We calculated the formation energy and basal-plane phonon-limited resistivity at 300 K of 8 crystals that contain nitrogen with r2SCAN, using the unnamed plane-wave code, and list them in the following table.

```
crystal	structure	formation energy (eV/atom)	basal-plane phonon-limited resistivity at 300 K (μΩ cm)
Zr4CN3	I4/mmm	-1.7669	13
Hf4CN2	I4/mmm	-1.4242	40
Ti2N	P-31m	-1.4027	106
ZrHf2WN4	P3m1	-1.3669	61
Hf2N	CdI2 type	-1.3622	44
TaNb4C2N3	P-6m2	-0.9271	25
TiMo2CN2	P-6m2	-0.8781	22
Nb2W2CN3	P3m1	-0.7109	14
```

- Zr4CN3 sits at the bottom of the formation energy range with −1.7669 eV/atom, and Nb2W2CN3 at the top with −0.7109 eV/atom.
- The table shows no clear relation between formation energy and basal-plane phonon-limited resistivity at 300 K.
- Hf4CN2 and Ti2N have nearly the same formation energy, −1.4242 eV/atom and −1.4027 eV/atom, but their basal-plane phonon-limited resistivity at 300 K differs clearly, 40 μΩ cm against 106 μΩ cm.